# Calculated volume per atom, Fermi velocity and density of states near the Fermi level for crystals that contain tantalum

For this exercise we calculated the volume per atom, Fermi velocity and density of states near the Fermi level of 19 crystals that contain tantalum with PBE, using VASP 6.6.1, and collected the results in the table.

```
crystal	volume per atom (Å³)	mean Fermi velocity (×10⁵ m/s)	DOS within 0.2 eV of the Fermi level (states/eV per atom)
TaNbW2 (P2/m)	16.98	5.5	0.73
HfTaC2 (P-3m1)	12.50	6.0	0.29
TiTaC2 (P-4m2)	13.68	5.4	0.36
TaWSb2 (P-6m2)	20.66	3.5	0.69
LiTa2Au (Pmmm)	16.80	4.0	0.91
TaCd3 (Cu3Au type)	19.86	5.1	0.39
TaVN (P3m1)	12.18	4.6	0.49
ZrTaB2 (R-3m)	13.32	6.8	0.36
Ta2FeRu (P4/mmm)	15.24	3.7	0.68
ZrTaZnPt (P4mm)	17.65	3.7	0.95
Ta2AgAu (Pmmm)	17.61	4.8	0.78
Ta3Nb (Cmmm)	18.27	4.5	1.44
TaWC (P3m1)	13.27	6.6	0.34
TaAgRu2 (Heusler)	15.67	2.8	1.37
TaVC2 (R-3m)	10.18	4.8	0.42
TaRu2Sn (Heusler)	16.30	2.0	1.20
TaAl (R-3m)	17.35	4.7	0.63
Ta2VMn (P2/m)	15.27	3.7	1.00
TaMoN2 (Imm2)	10.58	4.9	0.36
```

The density of states near the Fermi level is highest for Ta3Nb, at 1.44 states/eV per atom, and lowest for HfTaC2, at 0.29 states/eV per atom. Compare the density of states near the Fermi level with the Fermi velocity: where the first is higher, the second is usually lower. Compare Ta3Nb with TaWSb2. Although Ta3Nb has the higher density of states near the Fermi level of the two (1.44 states/eV per atom against 0.69 states/eV per atom), its Fermi velocity of 4.5 ×10⁵ m/s is higher than the 3.5 ×10⁵ m/s of TaWSb2. It is common for PBE to give slightly larger volumes than measured, and correspondingly slightly low densities.